For each of 12 crystals of space group R-3m, the longitudinal speed of sound, elastic constant C33, Fermi velocity and Debye temperature were calculated using PBE as implemented in the unnamed code, and the results are collected in the following table.

```
crystal  longitudinal speed of sound (km/s)  C33 (GPa)  mean Fermi velocity (×10⁵ m/s)  elastic Debye temperature (K)
MgPb                                    2.8      55.51                            12.0                         154.77
InPb                                    2.3      55.33                            11.9                         102.90
TlPb                                    2.0      51.52                            10.9                          93.86
TiTaN2                                  7.0     458.84                             7.9                         601.81
In2SbP                                  3.6      85.24                             7.7                         206.00
TaW3                                    4.9     420.67                             7.5                         338.45
In2CN                                   5.5     248.10                             4.9                         420.63
ZrMoN2                                  7.4     404.50                             4.8                         569.65
RuMoN2                                  6.7     417.14                             4.5                         446.03
Sc2CN                                   8.7     315.70                             4.1                         697.59
Y2CN                                    6.6     240.28                             3.7                         487.38
Ni3Ru                                   6.1     383.41                             2.4                         478.22
```

On the whole, the Fermi velocity tends to be lower where the Debye temperature is higher. A comparison of TiTaN2 and RuMoN2 runs against this tendency. TiTaN2 has the higher Debye temperature of the two (601.81 K against 446.03 K), while its Fermi velocity (7.9 ×10⁵ m/s) is higher than that of RuMoN2 (4.5 ×10⁵ m/s).